## Computed formation energy and Debye temperature for crystals of space group Pmm2

Table 1 lists the formation energy and Debye temperature of 7 crystals of space group Pmm2. I calculated all values with PET-OMat-S in UPET.

<table>
<tr><th>crystal</th><th>formation energy (eV/atom)</th><th>elastic Debye temperature (K)</th></tr>
<tr><td>Co3Ni2Pt3</td><td>-0.08</td><td>351</td></tr>
<tr><td>CoCuAgSn</td><td>0.10</td><td>250</td></tr>
<tr><td>MnFe2Ni6Pd3</td><td>-0.09</td><td>416</td></tr>
<tr><td>NiPdSiGe</td><td>-0.33</td><td>349</td></tr>
<tr><td>TaCrMo2P4</td><td>-0.65</td><td>532</td></tr>
<tr><td>Al5InAs4P2</td><td>-0.46</td><td>380</td></tr>
<tr><td>CuAg5Sn2</td><td>0.01</td><td>145</td></tr>
</table>

The formation energy ranges from -0.65 eV/atom for TaCrMo2P4 to 0.10 eV/atom for CoCuAgSn. On the whole, the Debye temperature falls as the formation energy rises: where the formation energy is higher, the Debye temperature is mostly lower. The trend breaks down for Co3Ni2Pt3 relative to NiPdSiGe. Its formation energy is higher, at -0.08 eV/atom against -0.33 eV/atom, but its Debye temperature is higher, at 351 K against 349 K.